The following table gives calculated values of mean nearest-neighbour distance and Young's modulus for 19 crystals that contain tin. All calculations used PET-MAD-S 1.6 and were run in UPET.

```
crystal       structure  mean nearest-neighbour distance (Å)  Young's modulus (GPa)
Si4GeSn3C8          R3m                               1.9390                  318.2
MgSnN2             P3m1                               2.0451                  164.6
Si22SnC            Amm2                               2.2600                  142.4
Si14GeSn           Amm2                               2.3687                  125.7
Si7Sn             P-43m                               2.4020                  117.5
Si3Sn              C2/m                               2.4062                  108.0
Ge3Sn2C            Imm2                               2.2329                   94.6
Si8Ge6Sn3Pb3         Pm                               2.5009                   79.9
Cu2AgSn            Pmmn                               2.6990                   76.8
Ti2MoSnS8          C2/m                               2.4388                   68.8
Ge2Sn4Te3Se3       P2/m                               3.0187                   67.2
SnPb3F8           Pm-3m                               2.5345                   64.2
Sn4TeSe3          Pm-3m                               3.0648                   61.0
Sn4Se7S             R3m                               2.6801                   57.9
TiSi2Ge4Sn       P222_1                               2.4620                   56.2
AuPdSn8            P2/c                               2.8297                   50.5
Cd2Sn2BiSb3          C2                               2.8357                   46.9
GaAg2Sn           P-6m2                               2.8414                   21.5
Li6WSnS8          P-42m                               2.3654                   11.2
```

A higher Young's modulus mostly goes with a smaller mean nearest-neighbour distance in this table. Compare Cu2AgSn and Li6WSnS8: the Young's modulus is 76.8 GPa for Cu2AgSn and 11.2 GPa for Li6WSnS8, so Cu2AgSn has the higher Young's modulus. Its mean nearest-neighbour distance, however, is larger: 2.6990 Å against 2.3654 Å. Of all entries, Si4GeSn3C8 has the highest Young's modulus (318.2 GPa) and Li6WSnS8 the lowest (11.2 GPa). Of the crystals in the table, 3 contain carbon. Their mean Young's modulus is 185.1 GPa, against 73.6 GPa for the others.